The following table gives the calculated volume per atom and density of 9 crystals that contain phosphorus. The calculations were carried out with PBE in VASP. No calculation enters the mean atomic mass, which is fixed by the formula of each crystal.

<table>
<tr><th>crystal</th><th>structure</th><th>volume per atom (Å³)</th><th>mean atomic mass (u)</th><th>density (g/cm³)</th></tr>
<tr><td>Sc3SbP2</td><td>P-4m2</td><td>19.8</td><td>53</td><td>4.5</td></tr>
<tr><td>NaP2</td><td>P4_2/nmc</td><td>19.5</td><td>28</td><td>2.4</td></tr>
<tr><td>Zn2P</td><td>P4/nmm</td><td>17.1</td><td>54</td><td>5.2</td></tr>
<tr><td>Al3TlP4</td><td>Cm</td><td>22.5</td><td>51</td><td>3.8</td></tr>
<tr><td>B5P</td><td>I-4m2</td><td>8.2</td><td>14</td><td>2.9</td></tr>
<tr><td>GaP2</td><td>P3m1</td><td>21.9</td><td>44</td><td>3.3</td></tr>
<tr><td>GeSn2P2</td><td>I-4m2</td><td>23.2</td><td>74</td><td>5.3</td></tr>
<tr><td>SnP2</td><td>Pnnm</td><td>22.4</td><td>60</td><td>4.5</td></tr>
<tr><td>ScSb2P3</td><td>P6/mmm</td><td>21.7</td><td>64</td><td>4.9</td></tr>
</table>

The highest density in the table is found for GeSn2P2 (5.3 g/cm³), and the lowest density for NaP2 (2.4 g/cm³). The density tends to be higher where the mean atomic mass is higher. The tendency does not hold for NaP2 and B5P. Here NaP2 has the higher mean atomic mass (28 u, against 14 u for B5P), but its density, 2.4 g/cm³, is lower than the 2.9 g/cm³ found for B5P. NaP2 is the less dense of the two even though its atoms are heavier. The reason is that they take up more room: the volume per atom is 19.5 Å³ for NaP2, against 8.2 Å³ for B5P.